For 13 point defects in crystals that contain niobium we calculated the distance to the site's neighbours, change in volume per atom and density of states near the Fermi level with r2SCAN, using the unnamed plane-wave code. The results are collected in the table below.

| crystal | crystal structure | defect | mean distance to neighbours (Å) | change in volume (%) | DOS within 0.4 eV of the Fermi level (states/eV per atom) |
|---|---|---|---|---|---|
| LaNbInC | P6_3mc | 25% Al | 3.38 | -1.46 | 0.590 |
| NbAu2 | P6/mmm | Hf-doped, cell of 27 atoms | 3.00 | 0.60 | 0.335 |
| NbAl3 | I4/mmm | 3.7% In | 2.88 | 1.13 | 0.163 |
| NbSi2 | P6_422 | 11.1% Cr | 2.63 | -2.05 | 0.317 |
| TaNb5N6 | Cm | Sn-doped, cell of 36 atoms | 2.37 | 1.54 | 0.229 |
| TaNbC2 | C2/m | 12.5% Mo | 2.25 | -0.39 | 0.320 |
| ZrHfNbN3 | Imm2 | Sc-doped, cell of 30 atoms | 2.23 | -0.50 | 0.332 |
| Ta3NbC4 | Cmmm | Mo-doped, cell of 32 atoms | 2.23 | -0.34 | 0.316 |
| NbN | WC type | 3.7% C, −0.5% biaxial strain in the (0001) plane | 2.23 | -0.03 | 0.142 |
| Nb2WSi3C6 | P3m1 | Ge-doped, cell of 48 atoms | 2.20 | 3.19 | 0.262 |
| Nb4O5 | P4_2/nmc | 2.5% N | 2.13 | -0.09 | 0.305 |
| NbO | Pm-3m | 8.33% W | 2.07 | -0.70 | 0.413 |
| TaNb3C3 | R3m | V-doped, cell of 28 atoms | 2.02 | -1.02 | 0.354 |

Values of the density of states near the Fermi level range from 0.142 states/eV per atom for NbN with 3.7% C to 0.590 states/eV per atom for LaNbInC with 25% Al. In general, the density of states near the Fermi level tends to be lower where the change in volume per atom is larger. Hf-doped NbAu2 and NbSi2 with 11.1% Cr depart from this pattern: with 0.60 % against -2.05 %, Hf-doped NbAu2 has the larger change in volume per atom, yet its density of states near the Fermi level of 0.335 states/eV per atom is higher than the 0.317 states/eV per atom found for NbSi2 with 11.1% Cr. A further exception is Ge-doped Nb2WSi3C6: its change in volume per atom of 3.19 % is larger than that of NbN with 3.7% C (-0.03 %), yet its density of states near the Fermi level, 0.262 states/eV per atom, is higher than the 0.142 states/eV per atom found for NbN with 3.7% C. Crystals that contain nitrogen, of which there are 3, show a mean density of states near the Fermi level of 0.234 states/eV per atom, against 0.338 states/eV per atom for the rest of the table.